## Calculated densities of states near the Fermi level for crystals of two elements

The table lists the densities of states near the Fermi level of 7 crystals of two elements, calculated with LDA in GPAW 26.7.0. The calculations used structures previously relaxed with r2SCAN. The mean atomic mass is not a result of the calculations but follows directly from the chemical formula.

| crystal | structure | mean atomic mass (u) | DOS within 0.2 eV of the Fermi level (states/eV per atom) |
|---|---|---|---|
| WSi2 | I4/mmm | 80 | 0.09 |
| Mn2B | I4/mcm | 40 | 0.79 |
| TiGe2 | Fddd | 64 | 0.37 |
| PtSi | Pnma | 112 | 0.24 |
| MoS2 | rutile | 53 | 0.65 |
| Zr2Fe | I4/mcm | 79 | 1.01 |
| Si7Ge | R3 | 34 | 0.10 |

No clear relation between mean atomic mass and density of states near the Fermi level is apparent in this table. For WSi2 and Zr2Fe, the mean atomic mass is almost the same (80 u versus 79 u), whereas the density of states near the Fermi level differs distinctly (0.09 states/eV per atom versus 1.01 states/eV per atom). The lowest density of states near the Fermi level in the table is that of WSi2 (0.09 states/eV per atom), and the highest density of states near the Fermi level is that of Zr2Fe (1.01 states/eV per atom).